## Calculated gap between filled and empty levels, outward shift of the neighbours, maximum shift of a host atom and defect formation energy for a set of point defects in crystals that contain aluminium

We report gap between filled and empty levels, outward shift of the neighbours, maximum shift of a host atom and defect formation energy of 7 point defects in crystals that contain aluminium, all computed with r2SCAN+D3(BJ) using VASP 6.6.1.

| crystal | crystal structure | defect | gap between filled and empty levels (eV) | mean outward shift of neighbours (Å) | max. shift of a host atom (Å) | defect formation energy (eV) |
|---|---|---|---|---|---|---|
| Al2PN | R3m | P vacancy, cell of 51 atoms | 0.00 | -0.22 | 0.36 | 1.7 |
| ScAlCl6 | R3 | Al-on-Sc antisite, cell of 32 atoms | 4.23 | -0.15 | 0.17 | 2.6 |
| Al4Se3S | Cm | Al-on-S antisite, cell of 32 atoms | 0.29 | 0.38 | 0.54 | 5.0 |
| AlSe | C2/m | Al vacancy, cell of 35 atoms | 0.00 | -0.43 | 1.01 | 1.2 |
| Al2CdSnO6 | P-3m1 | O vacancy (next to 1 Al), cell of 29 atoms | 0.75 | 0.64 | 0.69 | 2.9 |
| Al2Te3 | R3 | Te vacancy (site 3 of 4), cell of 29 atoms | 0.17 | -0.32 | 0.33 | 2.8 |
| AlPSe4 | I222 | Se-on-P antisite, cell of 36 atoms | 0.34 | 0.22 | 0.32 | 2.4 |

Where the outward shift of the neighbours is larger, the gap between filled and empty levels is usually larger too. One departure: the Al-on-S antisite in Al4Se3S exceeds the Al-on-Sc antisite in ScAlCl6 in outward shift of the neighbours (0.38 Å against -0.15 Å), while its gap between filled and empty levels of 0.29 eV is smaller than the 4.23 eV of the Al-on-Sc antisite in ScAlCl6. Only neutral defects are considered, with atoms exchanged with the pure elements.